**Fermi velocity, density of states near the Fermi level, maximum atomic spin moment and degree of spin polarisation near the Fermi level for a set of crystals that contain nickel**

The Fermi velocity, density of states near the Fermi level, maximum atomic spin moment and degree of spin polarisation near the Fermi level of 13 crystals that contain nickel were computed with VASP, using AM05, and are shown in the following table. The crystal structures had been relaxed with PBEsol before these calculations.

```json
[
  {"crystal": "MnNi2Si (Heusler)", "mean Fermi velocity (×10⁵ m/s)": 3.90, "DOS within 0.2 eV of the Fermi level (states/eV per atom)": 0.680, "max. spin moment of an atom (μB)": 3.200, "degree of spin polarisation (%)": 31},
  {"crystal": "FeNi2Si (Heusler)", "mean Fermi velocity (×10⁵ m/s)": 3.19, "DOS within 0.2 eV of the Fermi level (states/eV per atom)": 0.909, "max. spin moment of an atom (μB)": 2.612, "degree of spin polarisation (%)": 51},
  {"crystal": "FeNi (P4/mmm)", "mean Fermi velocity (×10⁵ m/s)": 4.57, "DOS within 0.2 eV of the Fermi level (states/eV per atom)": 0.633, "max. spin moment of an atom (μB)": 2.584, "degree of spin polarisation (%)": 41},
  {"crystal": "Fe3Ni (Cu3Au type)", "mean Fermi velocity (×10⁵ m/s)": 2.50, "DOS within 0.2 eV of the Fermi level (states/eV per atom)": 1.426, "max. spin moment of an atom (μB)": 2.177, "degree of spin polarisation (%)": 9},
  {"crystal": "CoNiPd2 (P3m1)", "mean Fermi velocity (×10⁵ m/s)": 2.81, "DOS within 0.2 eV of the Fermi level (states/eV per atom)": 1.250, "max. spin moment of an atom (μB)": 1.903, "degree of spin polarisation (%)": 68},
  {"crystal": "CoNiRu2 (P3m1)", "mean Fermi velocity (×10⁵ m/s)": 3.05, "DOS within 0.2 eV of the Fermi level (states/eV per atom)": 1.214, "max. spin moment of an atom (μB)": 1.430, "degree of spin polarisation (%)": 19},
  {"crystal": "CoNi2Si (Heusler)", "mean Fermi velocity (×10⁵ m/s)": 2.14, "DOS within 0.2 eV of the Fermi level (states/eV per atom)": 1.267, "max. spin moment of an atom (μB)": 1.050, "degree of spin polarisation (%)": 54},
  {"crystal": "FeNiB2 (Amm2)", "mean Fermi velocity (×10⁵ m/s)": 2.75, "DOS within 0.2 eV of the Fermi level (states/eV per atom)": 0.488, "max. spin moment of an atom (μB)": 0.830, "degree of spin polarisation (%)": 2},
  {"crystal": "VNiSi (half-Heusler)", "mean Fermi velocity (×10⁵ m/s)": 1.42, "DOS within 0.2 eV of the Fermi level (states/eV per atom)": 1.351, "max. spin moment of an atom (μB)": 0.727, "degree of spin polarisation (%)": 77},
  {"crystal": "Ni3Ir (Pmm2)", "mean Fermi velocity (×10⁵ m/s)": 1.80, "DOS within 0.2 eV of the Fermi level (states/eV per atom)": 1.744, "max. spin moment of an atom (μB)": 0.682, "degree of spin polarisation (%)": 40},
  {"crystal": "Ni2AgAu (P2/m)", "mean Fermi velocity (×10⁵ m/s)": 2.69, "DOS within 0.2 eV of the Fermi level (states/eV per atom)": 1.109, "max. spin moment of an atom (μB)": 0.383, "degree of spin polarisation (%)": 60},
  {"crystal": "GaNi3 (Cu3Au type)", "mean Fermi velocity (×10⁵ m/s)": 2.28, "DOS within 0.2 eV of the Fermi level (states/eV per atom)": 0.974, "max. spin moment of an atom (μB)": 0.257, "degree of spin polarisation (%)": 40},
  {"crystal": "AlNi3 (Cu3Au type)", "mean Fermi velocity (×10⁵ m/s)": 2.33, "DOS within 0.2 eV of the Fermi level (states/eV per atom)": 0.939, "max. spin moment of an atom (μB)": 0.240, "degree of spin polarisation (%)": 37}
]
```

- No crystal in the table exceeds the maximum atomic spin moment of MnNi2Si, which is 3.200 μB, and none falls below that of AlNi3, which is 0.240 μB.
- On the whole, a higher Fermi velocity goes together with a larger maximum atomic spin moment in this table.
- Compare Ni2AgAu with CoNi2Si. The Fermi velocity of Ni2AgAu is higher (2.69 ×10⁵ m/s against 2.14 ×10⁵ m/s), while its maximum atomic spin moment is smaller (0.383 μB against 1.050 μB), contrary to the tendency.